# Calculated values: distance to the site's neighbours and change in volume per atom of point defects in crystals that contain oxygen

Calculation setup: PET-OMat-S, code UPET 0.3.1. The table gives distance to the site's neighbours and change in volume per atom for 12 point defects in crystals that contain oxygen.

| crystal | crystal structure | defect | mean distance to neighbours (Å) | change in volume (%) |
|---|---|---|---|---|
| LaNbO4 | I4_1/a | Ge-doped, cell of 48 atoms | 1.8139 | −0.71 |
| Si3GeO8 | Pmmm | 6.25% Cl | 2.1421 | 6.66 |
| ReWO6 | P4/mmm | 4.17% Cl | 2.3918 | 0.67 |
| ZrO2 | Pca2_1 | 12.5% Nb | 2.1203 | −0.92 |
| BAsO4 | I-4 | Ge-doped, cell of 30 atoms | 1.7671 | 1.20 |
| Al2CuS2O2 | Imma | Cl-doped, cell of 28 atoms | 2.5389 | 0.12 |
| AlGaIn2O6 | P-6m2 | 5.56% F | 2.1061 | 1.94 |
| WO3 | P6/mmm | 16.7% Pt | 1.9511 | −0.54 |
| LuAlO3 | R32 | 16.7% P | 2.7703 | 20.89 |
| CaWO4 | I4_1/a | 10% Mg | 2.3828 | −1.94 |
| LaAuO2 | P6_3/mmc | 25% Cd | 2.4034 | −2.83 |
| HfTiO4 | P-42_1m | N-doped, cell of 24 atoms | 2.0950 | 1.52 |

There is no discernible trend of distance to the site's neighbours with change in volume per atom among these entries. Mean distance to the site's neighbours: 2.4718 Å for the 3 crystals that contain aluminium, 2.1186 Å for the remaining ones.